The following 12 sulfur vacancies were calculated with PBEsol in the unnamed code. The table gives their maximum atomic spin moment and outward shift of the neighbours.

```
crystal	crystal structure	defect	max. spin moment of an atom (μB)	mean outward shift of neighbours (Å)
CaFeSO	P6_3mc	S vacancy, cell of 31 atoms	3.055	-0.593
Nb4VS8	P6_3/mmc	S vacancy (4-fold site), cell of 25 atoms	1.481	0.004
GaMo4Se4S4	Cm	S vacancy (site 3 of 3), cell of 25 atoms	0.094	-0.143
CoS2	Pa-3	S vacancy, cell of 23 atoms	0.000	0.045
GaMo4S8	F-43m	S vacancy (3-fold site), cell of 25 atoms	0.000	-0.071
CeSO	P3m1	S vacancy (site 3 of 3), cell of 35 atoms	0.411	0.080
Nb3CrS6	P6_322	S vacancy, cell of 39 atoms	2.720	0.022
CrAgS2	R3m	S vacancy (6-fold site), −2% biaxial strain in the (0001) plane, cell of 27 atoms	2.621	-0.185
NdS	rock salt	S vacancy, cell of 31 atoms	3.392	0.030
Co3S4	Fd-3m	S vacancy, cell of 27 atoms	1.216	0.132
Co3Sn2S2	R-3m	S vacancy, cell of 27 atoms	0.647	-0.029
CaSO4	Pmn2_1	S vacancy, cell of 23 atoms	1.581	-0.295
```

The data give no clear connection between maximum atomic spin moment and outward shift of the neighbours. Of the crystals listed, 3 contain cobalt. Their mean maximum atomic spin moment is 0.621 μB, while the others average 1.706 μB.